**Density, volume per atom, band gap and formation energy across crystals of space group P3m1 that contain sulfur**

What this table holds is the density, volume per atom, band gap and formation energy of 14 crystals of space group P3m1 that contain sulfur. None of it is measured: every value comes from r2SCAN calculations run in GPAW 26.7.0.

\begin{tabular}{lrrrr}
\hline
crystal & density (g/cm³) & volume per atom (Å³) & band gap (eV) & formation energy (eV/atom) \\
\hline
Li4SeS3 & 2.435 & 17.30 & 1.04 & -1.056 \\
MgZn2Se2S & 5.170 & 18.47 & 0.36 & -0.886 \\
ZnS & 4.168 & 19.41 & 2.72 & -1.009 \\
Be2Hg2SeS3 & 5.965 & 20.68 & 0.82 & -0.550 \\
Zn4Se3S & 5.049 & 21.81 & 2.00 & -0.879 \\
BePbS2 & 5.088 & 22.87 & 1.04 & -0.695 \\
Zn3CdTe2S2 & 5.170 & 25.21 & 0.15 & -0.642 \\
Zn3CdTe2SeS & 5.368 & 26.09 & 0.29 & -0.633 \\
BePb2SeS2 & 5.772 & 27.16 & 0.88 & -0.574 \\
HgSnS2 & 5.716 & 27.84 & 0.26 & -0.352 \\
Cd4Se3S & 5.353 & 27.87 & 1.12 & -0.767 \\
MgPbS2 & 4.354 & 28.19 & 1.43 & -1.023 \\
Mg3Zn3Te5S & 4.470 & 29.08 & 1.89 & -0.880 \\
CdHgTeS & 6.434 & 30.50 & 0.00 & -0.436 \\
\hline
\end{tabular}

If you run down the column, CdHgTeS has the highest density at 6.434 g/cm³, and Li4SeS3 has the lowest at 2.435 g/cm³. The formation energy and the density go the same way on the whole, in that the higher the one, the higher the other, as a rule rather than without fail.

Compare Zn4Se3S with MgZn2Se2S. The formation energy is higher for Zn4Se3S (-0.879 eV/atom against -0.886 eV/atom), but the density of Zn4Se3S is lower (5.049 g/cm³ against 5.170 g/cm³). The mean density is 6.038 g/cm³ for the 3 crystals that contain mercury and 4.763 g/cm³ for all the rest.